Poisson's ratio and volume per atom of crystals that contain aluminium

Calculations with PET-MAD-S 1.6, performed in UPET, provide the Poisson's ratio and volume per atom of the 9 crystals that contain aluminium gathered in the following table. The mean atomic mass listed in the table follows from the formula alone and was not computed.

```
crystal,Poisson's ratio,volume per atom (Å³),mean atomic mass (u)
Ti3Al2WC2 (P3m1),0.1873,13.6,50.7
AlN (zinc blende),0.2196,10.4,20.5
Al5GaN6 (P31m),0.2357,10.6,24.1
Y6AlGaCd2S14 (P3),0.2512,21.3,54.3
Al2AsP (C2),0.2513,21.7,40.0
Al2Ga2Sb3As (R3m),0.2581,27.5,79.2
AlGaInN3 (I4mm),0.2719,10.9,42.3
Al2GaIn5Sb2As6 (Pm),0.2874,27.7,86.9
AlAg (P-3m1),0.3582,16.6,67.4
```

In most cases, a crystal with a larger volume per atom than another also has a higher mean atomic mass. Not every pair follows this pattern. Although Al2AsP has a larger volume per atom than Ti3Al2WC2, 21.7 Å³ versus 13.6 Å³, its mean atomic mass of 40.0 u is lower than that of Ti3Al2WC2, which is 50.7 u. Averaged over the 3 crystals that contain arsenic, the volume per atom is 25.6 Å³, while the remaining crystals average 13.9 Å³.